Calculated values: electron affinity, ionisation energy and band gap of films with (11-20) faces

Listed below are the electron affinity, ionisation energy and band gap of 11 films with (11-20) faces. All values were calculated with HSE06+D3(BJ) in VASP. Before the calculations, each structure was relaxed with PBEsol.

```
crystal,crystal structure,film,electron affinity (eV),ionisation energy (eV),band gap (eV)
ZnSe(11-20),wurtzite,11.9 Å,3.33,6.382,3.052
LiInTe2(11-20),P3m1,4.5 Å,3.40,6.365,2.962
Al2PN(11-20),P3m1,6.9 Å,3.37,5.770,2.403
CdHgTeSe(11-20),R3m,4.5 Å,3.55,5.802,2.251
GaInSbP(11-20),R3m,4.2 Å,3.39,5.494,2.107
Ga3AlAs4(11-20),P3m1,8.0 Å,3.60,5.676,2.071
Al4C3(11-20),R-3m,8.3 Å,3.54,5.222,1.679
SrCaO2(11-20),P-6m2,3.4 Å,1.06,2.452,1.392
AlTlAsP(11-20),P3m1,10.3 Å,4.11,5.262,1.153
AlGa2InSb4(11-20),P3m1,6.6 Å,4.30,5.329,1.030
GaInSb2(11-20),R3m,6.7 Å,4.41,4.916,0.501
```

As a tendency, a higher ionisation energy is found together with a larger band gap. Against this tendency, Al4C3(11-20) has a larger band gap than AlGa2InSb4(11-20) (1.679 eV and 1.030 eV) and still a lower ionisation energy (5.222 eV and 5.329 eV). The band gap ranges from 0.501 eV for GaInSb2(11-20) to 3.052 eV for ZnSe(11-20).